Using MACE with MACE-MPA-0, we computed the density and minimum optical phonon frequency for a set of 10 crystals of space group Pmm2, listed in the table that follows.

\begin{tabular}{lrr}
\hline
crystal & density (g/cm³) & min. optical phonon at Γ (cm⁻¹) \\
\hline
Nb2VWC4 & 9.034 & 81 \\
Co11Rh & 9.229 & 73 \\
Ni2AgSn & 9.539 & 69 \\
AlAg6As & 8.768 & 54 \\
CdHgPBr & 5.678 & 47 \\
KHf2BiO6 & 8.025 & -37 \\
W3MoO12 & 6.007 & -84 \\
Zr2HfSnO8 & 7.228 & -87 \\
Mg2ScTaO6 & 4.386 & -170 \\
ZrHfGe2N4 & 7.606 & -205 \\
\hline
\end{tabular}

At the top of the range, the density of Ni2AgSn is highest, at 9.539 g/cm³. At the bottom sits Mg2ScTaO6, with 4.386 g/cm³. There is a general tendency for a higher density to come with a higher minimum optical phonon frequency, with some exceptions. An exception to this trend shows up with CdHgPBr and ZrHfGe2N4. Although CdHgPBr has the higher minimum optical phonon frequency of the two (47 cm⁻¹ against -205 cm⁻¹), its density is lower, at 5.678 g/cm³ against 7.606 g/cm³. Averaged over the 4 crystals that contain oxygen, the density is 6.412 g/cm³. For the others it is 8.309 g/cm³. The table lists the phonon frequencies, with imaginary frequencies written as negative numbers. An imaginary frequency means the structure would not stay in this form.